# Calculated static permittivity, density, refractive index and band gap: crystals that contain oxygen

Each row is one of 7 crystals that contain oxygen, with its static permittivity, density, refractive index and band gap as calculated with PBEsol in VASP 6.6.1.

| crystal | structure | static relative permittivity | density (g/cm³) | long-wavelength refractive index | band gap (eV) |
|---|---|---|---|---|---|
| Li4H8BrCl3O4 | Pm | 9.66 | 2.138 | 1.684 | 5.08 |
| Na3LiAl4O8 | C2 | 6.78 | 2.664 | 1.631 | 3.81 |
| Li2TeO4 | Cmcm | 11.45 | 4.113 | 1.859 | 2.02 |
| Mg2ZnCdO4 | Amm2 | 7.52 | 4.472 | 1.977 | 1.45 |
| Cu2SiO3 | Cmc2_1 | 8.44 | 4.772 | 2.186 | 1.33 |
| Sr2ScTaO6 | Fm-3m | 147.12 | 6.265 | 2.178 | 3.12 |
| ZrHfO4 | P2_1/c | 30.83 | 7.369 | 2.222 | 3.68 |

As a rough rule in this table, a higher refractive index goes along with a higher density, with some exceptions. One exception is Li4H8BrCl3O4 against Na3LiAl4O8: Li4H8BrCl3O4 has the higher refractive index (1.684 against 1.631), yet its density is lower, 2.138 g/cm³ against 2.664 g/cm³. Nothing in the table has a density above that of ZrHfO4, 7.369 g/cm³, or below that of Li4H8BrCl3O4, 2.138 g/cm³. Averaging the density over the 3 crystals that contain lithium gives 2.972 g/cm³. Over the others it gives 5.720 g/cm³.